Here are the transverse speed of sound, electron–phonon coupling constant and volume per atom of 9 crystals of space group P6_3mc, as obtained from PBEsol calculations with the unnamed plane-wave code.

```
crystal  transverse speed of sound (km/s)  electron–phonon coupling λ  volume per atom (Å³)
TiAlMoC                               4.7                         0.3                13.180
TiMoSiC                               4.5                         0.4                12.474
NbSiC2                                4.1                         0.7                12.175
ZrTaAlC                               3.7                         0.2                15.372
NbAlWC                                3.7                         0.4                13.653
TaAlMoC                               3.7                         0.4                13.595
TaSiC2                                3.5                         0.5                12.172
TiRuWC                                2.8                         0.7                12.447
TaNiGe                                2.8                         0.3                14.110
```

Of all entries, ZrTaAlC has the largest volume per atom (15.372 Å³), while the volume per atom of TaSiC2 is smallest (12.172 Å³). There is a tendency for the volume per atom to be smaller where the electron–phonon coupling constant is larger. Compare NbAlWC with TiAlMoC: at 0.4 against 0.3, the electron–phonon coupling constant of NbAlWC is larger, while its volume per atom of 13.653 Å³ is larger than the 13.180 Å³ of TiAlMoC. The 3 crystals that contain silicon have a mean volume per atom of 12.274 Å³, against 13.726 Å³ for the rest.